# Computed distance to the site's neighbours and gap between filled and empty levels of point defects in crystals that contain oxygen

This table holds the distance to the site's neighbours and gap between filled and empty levels that I calculated for 13 point defects in crystals that contain oxygen. The calculations were done with BEEF-vdW in VASP.

```
crystal	crystal structure	defect	mean distance to neighbours (Å)	gap between filled and empty levels (eV)
Y2Si2O7	C2/m	Sr-doped, cell of 33 atoms	2.565	0.0
SrRu2O6	P-31m	N-doped, cell of 27 atoms	1.820	0.0
HfO2	Pca2_1	6.25% Y	2.295	0.0
MgO	rock salt	Ti-doped, cell of 54 atoms	2.189	0.0
LaGaO3	R-3c	Al-doped, cell of 40 atoms	1.940	3.5
ZnSiO3	R-3	In-doped, cell of 40 atoms	2.133	0.0
SnO2	Pbcn	H-doped, cell of 24 atoms	2.224	0.0
MgAl2O4	Cmcm	S-doped, cell of 70 atoms	2.215	3.8
InO	I4/mmm	25% Pb	2.354	0.0
SiO2	P3_221	Pd-doped, cell of 54 atoms	1.939	0.6
SrTiO3	I4/mcm	Ag-doped, cell of 40 atoms	2.088	0.0
TiO2	I4_1/amd	Bi-doped, cell of 30 atoms	2.196	0.2
WO3	P4/nmm	12.5% Bi	2.088	0.0
```

Of all the crystals, Sr-doped Y2Si2O7 has the largest distance to the site's neighbours, at 2.565 Å, and N-doped SrRu2O6 has the smallest, at 1.820 Å. The gap between filled and empty levels and the distance to the site's neighbours do not appear to be related in any clear way here.